### Calculated transverse speed of sound, longitudinal speed of sound and formation energy of crystals of three elements

This page collects calculated transverse speed of sound, longitudinal speed of sound and formation energy for 14 crystals of three elements. The calculations used PET-OMAD-S as implemented in UPET. Unlike the other columns, the mean atomic mass needs no calculation and follows from the formula.

```
crystal   structure  mean atomic mass (u)  transverse speed of sound (km/s)  longitudinal speed of sound (km/s)  formation energy (eV/atom)
Pb2SeS         Imma                   131                              1.72                                3.19                     −0.5334
AlIn2N3       P-3m1                    50                              3.93                                6.78                     −0.2442
Ta2PtW         Ama2                   185                              2.20                                4.43                     −0.2968
TaPt2W5       P-4m2                   186                              2.18                                4.57                     −0.0722
Sc3GaGe       Pm-3m                    55                              3.24                                5.57                     −0.2122
WSiAs        P4/nmm                    96                              2.68                                5.15                     −0.1749
In6AsP5          Cm                    77                              2.50                                4.60                     −0.2003
Zr4PN3        Pm-3m                    55                              3.94                                7.13                     −1.5460
In2BP3        I-4m2                    56                              2.84                                5.41                      0.0407
Cu3AgBr4      Pm-3m                    77                              1.20                                3.47                     −0.1681
Nb6BC3         Amm2                    60                              4.09                                7.23                     −0.3923
Ge7Sn3C2         Cm                    74                              2.44                                4.53                      0.4259
V2WC3         P-62c                    54                              4.60                                7.80                     −0.2817
Zn2TeSe        R-3m                    84                              1.97                                3.81                     −0.2787
```

Of all entries, V2WC3 reaches the highest transverse speed of sound with 4.60 km/s, while Cu3AgBr4 stays at 1.20 km/s, the lowest value listed. Sorting by longitudinal speed of sound roughly sorts by transverse speed of sound too: a higher longitudinal speed of sound mostly goes with a higher transverse speed of sound. TaPt2W5 and Ta2PtW break the pattern. TaPt2W5 has the higher longitudinal speed of sound, 4.57 km/s to 4.43 km/s, but its transverse speed of sound is lower, 2.18 km/s to 2.20 km/s. The mean transverse speed of sound is 3.71 km/s for the 3 crystals that contain carbon and 2.58 km/s for all others.